This table covers 10 films that contain iron. It shows the density of states near the Fermi level and maximum atomic spin moment of each. The values were computed with r2SCAN, using VASP. All structures had been relaxed with PBEsol before this step.

| crystal | crystal structure | film | DOS within 0.2 eV of the Fermi level (states/eV per atom) | max. spin moment of an atom (μB) |
|---|---|---|---|---|
| FeRh(110) | CsCl type | 10.5 Å | 0.57 | 3.40 |
| FeBi2(101) | I4/mcm | 6.5 Å | 0.53 | 2.94 |
| Fe3NiP2(100) | Pmn2_1 | 7.0 Å | 0.57 | 2.74 |
| Fe3Co(010) | Immm | 7.9 Å | 0.62 | 2.91 |
| Fe2O3(10-11) | R-3c | 5.8 Å | 0.36 | 3.19 |
| Fe3Ni(111) | Cu3Au type | 8.0 Å | 0.96 | 2.93 |
| FeGe(001) | P2_13 | 9.2 Å | 0.68 | 2.49 |
| FeB(001) | Cmcm | 8.9 Å | 0.56 | 2.09 |
| FeNi(001) | C2/m | 12.8 Å | 0.69 | 3.11 |
| MnFeCo(100) | I4mm | 7.0 Å | 0.73 | 3.91 |

Fe3Ni(111) has the highest density of states near the Fermi level in the table, at 0.96 states/eV per atom. Fe2O3(10-11) has the lowest, at 0.36 states/eV per atom. No clear link between the maximum atomic spin moment and the density of states near the Fermi level appears in this table.